# Minimum optical phonon frequency, longitudinal speed of sound, Poisson's ratio and elastic constant C33 for a set of crystals of space group P-3m1

The table lists minimum optical phonon frequency, longitudinal speed of sound, Poisson's ratio and elastic constant C33 for 9 crystals of space group P-3m1. All values were calculated with PBEsol in the unnamed code.

```
crystal     min. optical phonon at Γ (cm⁻¹)  longitudinal speed of sound (km/s)  Poisson's ratio  C33 (GPa)
Ba3SeS2                                  63                                 4.1            0.264       67.2
ZnNiSn2                                 121                                 4.2            0.302      161.4
In3Rh2                                  105                                 4.5            0.339      243.9
Y3Sb2S                                   89                                 4.8            0.253      114.1
Sc3Sb2S                                 100                                 5.2            0.262      127.8
LaCe2O3                                 109                                 5.6            0.273      236.3
ScInCu2O4                                43                                 6.0            0.366      367.1
LaYAl2O6                                101                                 7.1            0.332      269.4
Nb3Mo3C2N4                               96                                 8.5            0.243      739.4
```

- No clear pattern links the minimum optical phonon frequency to the Poisson's ratio in this set.
- ZnNiSn2 has the highest minimum optical phonon frequency in the table, at 121 cm⁻¹. ScInCu2O4 has the lowest, at 43 cm⁻¹.
- With a minimum optical phonon frequency of 100 cm⁻¹, Sc3Sb2S nearly matches LaYAl2O6 at 101 cm⁻¹. The Poisson's ratio is 0.262 for Sc3Sb2S but 0.332 for LaYAl2O6.